Below are the estimated Vickers hardness, transverse speed of sound and volume per atom of 6 crystals that contain silicon, obtained from SevenNet-0 calculations in SevenNet.

```
crystal          estimated Vickers hardness (GPa)  transverse speed of sound (km/s)  volume per atom (Å³)
Si3Ge3N8 (R-3m)                                23                             5.408                 9.334
Si2Ge3SnN8 (Pm)                                10                             3.741                12.644
Si7Ge3 (Cm)                                     6                             3.413                21.298
Si10GeSn (Cm)                                   6                             3.547                21.530
Si7Sn (P-4m2)                                   6                             3.558                21.744
Si5Sn3 (R3)                                     2                             1.623                23.433
```

At the top of the volume per atom scale stands Si5Sn3 with 23.433 Å³, at the bottom Si3Ge3N8 with 9.334 Å³. Crystals with a higher estimated Vickers hardness tend to have a smaller volume per atom.